Crystals that contain oxygen compared by density, minimum direct gap, volume per atom and formation energy

Each row of the table is one of 12 crystals that contain oxygen, and the columns give the density, minimum direct gap, volume per atom and formation energy. These values were obtained by calculation with PBEsol+D3 in GPAW.

\begin{tabular}{lrrrr}
\hline
crystal & density (g/cm³) & minimum direct gap (eV) & volume per atom (Å³) & formation energy (eV/atom) \\
\hline
ZnO (zinc blende) & 5.8 & 0.60 & 11.7 & -1.471 \\
InO (I4/mmm) & 6.1 & 0.67 & 17.8 & -1.400 \\
LiSe2ClO2 (Imm2) & 3.1 & 0.96 & 20.7 & 0.178 \\
GaO (I4/mmm) & 5.1 & 1.46 & 13.8 & -1.603 \\
KAuSeO6 (P312) & 5.2 & 1.49 & 14.5 & -0.636 \\
BaCaSn2O6 (P4/mmm) & 6.4 & 1.51 & 13.3 & -2.298 \\
SrCaSn2O6 (P4/mmm) & 5.9 & 1.80 & 13.0 & -2.292 \\
CaSn2PbO6 (P4/mmm) & 7.4 & 1.81 & 13.1 & -1.867 \\
LiS2ClO2 (Imm2) & 1.9 & 2.15 & 19.8 & 0.094 \\
AlO (I4/mmm) & 2.8 & 3.20 & 12.8 & -2.356 \\
Na2GeO3 (Cmc2\_1) & 3.4 & 3.31 & 13.8 & -1.852 \\
Na2SiO3 (Cmc2\_1) & 2.7 & 4.29 & 12.7 & -2.407 \\
\hline
\end{tabular}

The largest volume per atom belongs to LiSe2ClO2 (20.7 Å³), the smallest to ZnO (11.7 Å³). There is a tendency here, though not a strict law. A larger volume per atom generally goes with a higher formation energy. BaCaSn2O6 and ZnO run against this tendency. BaCaSn2O6 has the larger volume per atom of the two (13.3 Å³ and 11.7 Å³), while its formation energy is lower (-2.298 eV/atom and -1.471 eV/atom).

Keep in mind that such calculations cannot show whether every one of these crystals can be made, and some are known only on paper.